For 10 films with (001) faces that contain oxygen, the band gap, electron affinity and ionisation energy are given in the following table. The values were obtained from calculations with LDA in CP2K. The structures were not relaxed in these calculations. They had already been relaxed with PBE.

| crystal | crystal structure | film | band gap (eV) | electron affinity (eV) | ionisation energy (eV) |
|---|---|---|---|---|---|
| TiO2(001) | I4_1/amd | 14.6 Å | 1.28 | 5.2 | 6.50 |
| ScGaO3(001) | C2/m | 17.6 Å | 2.34 | 4.6 | 6.93 |
| La2SO6(001) | C2/c | 12.1 Å | 4.05 | 1.1 | 5.14 |
| ZrO2(001) | I4_1/amd | 13.5 Å | 2.91 | 3.4 | 6.26 |
| Al2O3(001) | C2/m | 16.5 Å | 2.65 | 4.2 | 6.87 |
| ScAlO3(001) | C2/m | 12.8 Å | 3.70 | 2.8 | 6.46 |
| MgGeO3(001) | C2/m | 17.8 Å | 2.12 | 5.1 | 7.20 |
| MgTi2O5(001) | Cmcm | 5.1 Å | 2.60 | 3.7 | 6.32 |
| Mg2ZnO3(001) | Immm | 18.2 Å | 1.28 | 3.3 | 4.58 |
| MgZnO2(001) | I4_1/amd | 4.3 Å | 1.10 | 3.9 | 5.03 |

The lowest ionisation energy in this set, 4.58 eV, belongs to Mg2ZnO3(001), and the highest ionisation energy, 7.20 eV, belongs to MgGeO3(001). In general, the electron affinity tends to be larger where the ionisation energy is higher. This is a tendency, not a strict rule.

An exception to this tendency is formed by ScAlO3(001) and MgZnO2(001). The ionisation energy of ScAlO3(001) is higher (6.46 eV against 5.03 eV), yet its electron affinity (2.8 eV) is smaller than that of MgZnO2(001) (3.9 eV). If TiO2(001) is compared with ScAlO3(001), almost equal values of ionisation energy are found, 6.50 eV and 6.46 eV. The electron affinity is clearly different, though: 5.2 eV and 2.8 eV.